We start with a table of 6 point defects in crystals that contain oxygen. Its columns show the maximum atomic spin moment and density of states near the Fermi level, each calculated with VASP at the r2SCAN level. Note for beginners: the structures were not relaxed with the same method. That step was done beforehand with PBE.

| crystal | crystal structure | defect | max. spin moment of an atom (μB) | DOS within 0.4 eV of the Fermi level (states/eV per atom) |
|---|---|---|---|---|
| CdFeO2 | R-3m | 25% N | 3.94 | 0.474 |
| Co2SiO4 | spinel | Co vacancy, cell of 27 atoms | 2.90 | 0.336 |
| Cu4O3 | I4_1/amd | O vacancy (site 1 of 2), cell of 27 atoms | 0.57 | 0.279 |
| HfV2MoO8 | Cmmm | Nb-doped, cell of 24 atoms | 1.67 | 0.273 |
| Sr2HfRuO6 | I4/m | 8.33% Cl | 1.39 | 0.226 |
| NaTiO2 | R-3m | Na-on-Ti antisite, cell of 28 atoms | 0.60 | 0.216 |

In most cases, a crystal whose density of states near the Fermi level is higher also has a larger maximum atomic spin moment. Not every pair follows this. The maximum atomic spin moment of the O vacancy in Cu4O3 (0.57 μB) is smaller than that of Sr2HfRuO6 with 8.33% Cl (1.39 μB), even though the O vacancy in Cu4O3 has a higher density of states near the Fermi level, 0.279 states/eV per atom against 0.226 states/eV per atom. The maximum atomic spin moment ranges from 0.57 μB for the O vacancy in Cu4O3 up to 3.94 μB for CdFeO2 with 25% N.